# Crystals of space group P2_1/c: density, formation energy, volume per atom and band gap

We calculated density, formation energy, volume per atom and band gap for 10 crystals of space group P2_1/c with PBEsol, using the unnamed code, and put the results in the table below.

| crystal | density (g/cm³) | formation energy (eV/atom) | volume per atom (Å³) | band gap (eV) |
|---|---|---|---|---|
| TiO2 | 4.635 | −3.11 | 9.538 | 2.2 |
| WO2 | 12.123 | −1.72 | 9.855 | 0.0 |
| HfO2 | 10.198 | −3.57 | 11.424 | 4.0 |
| ZrO2 | 5.866 | −3.52 | 11.626 | 3.6 |
| WO3 | 7.019 | −2.21 | 13.712 | 1.4 |
| NiPtGe2 | 11.319 | −0.43 | 14.634 | 0.0 |
| GeTe2O6 | 5.288 | −1.29 | 14.788 | 3.7 |
| PdIrGe2 | 11.838 | −0.46 | 15.567 | 0.0 |
| TaInSe2S2 | 6.778 | −0.52 | 21.144 | 0.0 |
| PtI2 | 7.808 | −0.35 | 31.820 | 1.0 |

Roughly speaking, crystals with a larger volume per atom tend to have a higher formation energy too. HfO2 and TiO2 don't follow the trend. The volume per atom of HfO2 is 11.424 Å³, that of TiO2 9.538 Å³, yet HfO2 has the lower formation energy: −3.57 eV/atom against −3.11 eV/atom. Compare ZrO2 with WO2 as well: ZrO2 has a larger volume per atom, 11.626 Å³ against 9.855 Å³, and still its formation energy of −3.52 eV/atom is lower than the −1.72 eV/atom we get for WO2. Formation energy decreases step by step as one element moves down its group: TiO2 −3.11 eV/atom, ZrO2 −3.52 eV/atom, HfO2 −3.57 eV/atom.